The elastic constant C44, lattice parameter c, transverse speed of sound and minimum optical phonon frequency of 6 crystals with the wurtzite structure were computed at the PET-OMAD-S+D3(BJ) level with UPET. The table below gives the results.

| crystal | C44 (GPa) | c (Å) | transverse speed of sound (km/s) | min. optical phonon at Γ (cm⁻¹) |
|---|---|---|---|---|
| InSb | 15.7 | 7.486 | 1.75 | 27 |
| InP | 26.4 | 6.751 | 2.48 | 50 |
| AlAs | 27.2 | 6.526 | 2.98 | 54 |
| InAs | 20.9 | 6.990 | 2.03 | 36 |
| CdSe | 11.3 | 6.960 | 1.49 | 28 |
| AlN | 105.8 | 4.952 | 5.99 | 225 |

Across the table, the elastic constant C44 ranged from 11.3 GPa for CdSe to 105.8 GPa for AlN. The elastic constant C44 followed the order of the transverse speed of sound throughout the table, with no exceptions. The series InP 26.4 GPa, InAs 20.9 GPa, InSb 15.7 GPa differed in one element only, taken down a group, and the elastic constant C44 dropped at each step.